# Calculated values of mean nearest-neighbour distance and density for a set of crystals that contain carbon

Each row below is one of 8 crystals that contain carbon, with its mean nearest-neighbour distance and density as calculated by the chgnet package using CHGNet 0.3.0.

| crystal | structure | mean nearest-neighbour distance (Å) | density (g/cm³) |
|---|---|---|---|
| Si2SnCO8 | C2 | 1.567 | 3.40 |
| Ti4CN3 | R-3m | 2.125 | 5.23 |
| V2BC | P4/mmm | 2.101 | 5.51 |
| TiCrCN | Cm | 2.072 | 5.69 |
| Ge3Sn4C | P-43m | 2.389 | 5.73 |
| Gd3AlC | Pm-3m | 2.680 | 6.99 |
| TaSiSnC | P3m1 | 2.199 | 8.26 |
| Hf2CN | R-3m | 2.291 | 13.13 |

Of all entries, Si2SnCO8 has the smallest mean nearest-neighbour distance and Gd3AlC the largest, at 1.567 Å and 2.680 Å respectively. There is a general trend in the table for the density to be higher where the mean nearest-neighbour distance is larger. An example that goes the other way: the mean nearest-neighbour distance of Ti4CN3 (2.125 Å) is larger than that of TiCrCN (2.072 Å), and still Ti4CN3 has a lower density, 5.23 g/cm³ compared with 5.69 g/cm³.